Band gap and electron affinity of films with (001) faces

Here are 9 films with (001) faces with their band gap and electron affinity. The values come from r2SCAN calculations run in the unnamed code. All structures come from an earlier relaxation with PBE.

| crystal | crystal structure | film | band gap (eV) | electron affinity (eV) |
|---|---|---|---|---|
| GeSn(001) | Pmma | 6.3 Å, H-capped | 0.821 | 4.3 |
| KSbSe2(001) | P2/c | 18.8 Å | 1.428 | 3.6 |
| MgGeO3(001) | C2/m | 5.7 Å | 2.256 | 4.7 |
| HfO2(001) | P2_1/c | 5.3 Å | 4.755 | 2.6 |
| YTaO4(001) | P2_1 | 5.4 Å | 2.884 | 0.8 |
| K2Au2GeSe4(001) | Fddd | 11.8 Å | 1.858 | 3.3 |
| GaInO3(001) | C2/m | 11.9 Å | 0.900 | 5.9 |
| SrMgO2(001) | Pnma | 5.7 Å | 3.408 | 2.0 |
| Pb3Se2S(001) | Immm | 19.6 Å | 0.567 | 4.1 |

The largest electron affinity belongs to GaInO3(001) (5.9 eV), the smallest to YTaO4(001) (0.8 eV). There is a rough inverse trend. A larger electron affinity usually comes with a smaller band gap. MgGeO3(001) and KSbSe2(001) go against this. MgGeO3(001) has the larger electron affinity of the two (4.7 eV against 3.6 eV), yet its band gap is larger: 2.256 eV against 1.428 eV. A further exception: HfO2(001) has a larger electron affinity than YTaO4(001) (2.6 eV and 0.8 eV), and still its band gap of 4.755 eV is larger than the 2.884 eV of YTaO4(001).